Substitution energy and distance to the site's neighbours of point defects in crystals that contain gallium

The table below gives substitution energy and distance to the site's neighbours for 12 point defects in crystals that contain gallium, all calculated with rev-vdW-DF2 using VASP.

```
crystal      crystal structure                                                                defect  substitution energy (eV)  mean distance to neighbours (Å)
GaInSeS                    R3m                                             N-doped, cell of 32 atoms                     2.737                           2.1358
GaSe                     P-6m2                                            Nb-doped, cell of 32 atoms                     2.170                           2.5306
Ga3InSe4                  P3m1                                            Bi-doped, cell of 32 atoms                     1.910                           2.7204
GaS                   P6_3/mmc                                             P-doped, cell of 32 atoms                     1.909                           2.3088
GaBP2                      R3m                                            Cd-doped, cell of 28 atoms                     1.756                           2.4160
GaIn3Te2Se2               P3m1                                            Sb-doped, cell of 32 atoms                     1.196                           2.8015
Ga2SeS                   P-6m2                                            Cl-doped, cell of 32 atoms                     0.914                           2.6053
Ga3InS4                   P3m1                                            Br-doped, cell of 32 atoms                     0.814                           2.8261
Ga2TeSe                    R3m  Cl-doped, −1.2% biaxial strain in the (0001) plane, cell of 28 atoms                     0.511                           2.6194
GaIn3Se4                  P3m1                                            Zn-doped, cell of 32 atoms                     0.320                           2.5468
GaTe                     P-6m2                                            Br-doped, cell of 32 atoms                     0.089                           2.7446
GaGe2SbTe5                P3m1                                            Bi-doped, cell of 36 atoms                    -0.167                           3.1453
```

Crystals with a larger distance to the site's neighbours mostly have a lower substitution energy, though not in every case. One exception is Sb-doped GaIn3Te2Se2: its distance to the site's neighbours is larger than that of Zn-doped GaIn3Se4 (2.8015 Å against 2.5468 Å), yet its substitution energy is higher (1.196 eV against 0.320 eV).

The largest distance to the site's neighbours in the table belongs to Bi-doped GaGe2SbTe5 (3.1453 Å), the smallest to N-doped GaInSeS (2.1358 Å). Mean distance to the site's neighbours: 2.8277 Å for the 4 crystals that contain tellurium, 2.5112 Å for all others. I treat the defects as neutral, with energies given for atoms exchanged with the pure elements.